We used VASP 6.6.1 with LDA to calculate the effective hole mass and band gap of 8 crystals that contain calcium, and the table summarizes what came out. Before the calculations, the structures were relaxed with a different method, PBEsol.

```
crystal    structure  hole mass (mₑ)  band gap (eV)
CaZrAl2O6        R32             1.0           3.72
BaCaZr2O6       Amm2             1.8           3.30
CaZnW2O8          P2             2.5           3.16
SrCaH4        Pmc2_1             2.7           2.73
SrCaTi2O6       P4mm             1.4           1.73
CaPbS2          R-3m             0.3           1.54
Ca3PN          Pm-3m             0.2           0.65
Ca6Ge2SO        C2/m             0.2           0.54
```

The band gap and the effective hole mass broadly rise together: a larger band gap usually comes with a larger effective hole mass. CaZrAl2O6 and SrCaH4 go against this tendency: with a band gap of 3.72 eV, CaZrAl2O6 exceeds SrCaH4 (2.73 eV) in this respect, yet its effective hole mass, 1.0 mₑ, is smaller than that of SrCaH4, 2.7 mₑ. At one end of the range sits CaZrAl2O6, whose band gap is 3.72 eV, and at the other end sits Ca6Ge2SO, with 0.54 eV.